Using SevenNet-l3i5 in SevenNet 0.13.0, we computed the volume per atom and formation energy of 10 crystals of three elements. The table summarizes these results. The mean atomic mass is not a computed result. It follows directly from the chemical formula.

```
crystal           volume per atom (Å³)  formation energy (eV/atom)  mean atomic mass (u)
CsCuO (I4/mmm)                    25.5                     −0.9590                  70.8
MgRuSn4 (I4/mcm)                  22.2                     −0.2027                 100.0
Hf3TiS8 (I-42m)                   20.3                     −1.2600                  70.0
Pd2NCl (P4_2)                     20.1                      0.4018                  65.6
NiPdSi2 (P2_1/m)                  13.7                     −0.5022                  55.3
Zr2HfC3 (I4/mmm)                  13.0                     −0.9107                  66.2
TaMoN (P4/nmm)                    12.6                     −0.8082                  97.0
TiTaO4 (Cmmm)                     11.5                     −2.8472                  48.8
Zr3NbO8 (I4/mmm)                  11.3                     −2.9922                  41.2
LuAlO3 (I4/mcm)                   10.0                     −3.2719                  50.0
```

We observe a positive trend between the mean atomic mass and the volume per atom. Exceptions may occur. TaMoN and Pd2NCl form an exception. TaMoN leads in mean atomic mass, with 97.0 u against 65.6 u. Its volume per atom is smaller nonetheless, with 12.6 Å³ against 20.1 Å³. The mean atomic mass barely separates Pd2NCl (65.6 u) from Zr2HfC3 (66.2 u). The volume per atom does, with 20.1 Å³ against 13.0 Å³.